For 16 crystals that contain selenium we calculated the Poisson's ratio and longitudinal speed of sound with PET-OMat-S, using UPET. The results are collected in the table below.

| crystal | structure | Poisson's ratio | longitudinal speed of sound (km/s) |
|---|---|---|---|
| LiTl2Bi3Se6 | C2/m | 0.30 | 2.8 |
| Pb4Te2SeS | P2/m | 0.28 | 3.0 |
| HgPbSeS | P4/mmm | 0.32 | 3.1 |
| ZnCd4Te4Se | R3m | 0.33 | 3.2 |
| CoCu2PbSe4 | I-42m | 0.39 | 3.4 |
| MgCd3HgSe5 | Cm | 0.34 | 3.5 |
| Cd4TeSeS2 | P3m1 | 0.35 | 3.6 |
| CaCu2GeSe4 | I-42m | 0.37 | 3.8 |
| Zn2TeSe | P3m1 | 0.29 | 3.8 |
| Zn3PtTeSe3 | P4/mmm | 0.31 | 3.9 |
| CdCuAgSiSe4 | I-4 | 0.34 | 3.9 |
| Na7LiSe4 | P-43m | 0.27 | 4.0 |
| Zn5Se2S3 | I-4m2 | 0.29 | 4.8 |
| Mg3Zn2Se2S3 | Cm | 0.33 | 5.1 |
| SeS3 | Im-3m | 0.38 | 5.1 |
| Co2SbAsSe2 | P2_1 | 0.24 | 5.3 |

The highest Poisson's ratio in the table belongs to CoCu2PbSe4, and the lowest Poisson's ratio belongs to Co2SbAsSe2. In this table, longitudinal speed of sound and Poisson's ratio show no clear relation to each other.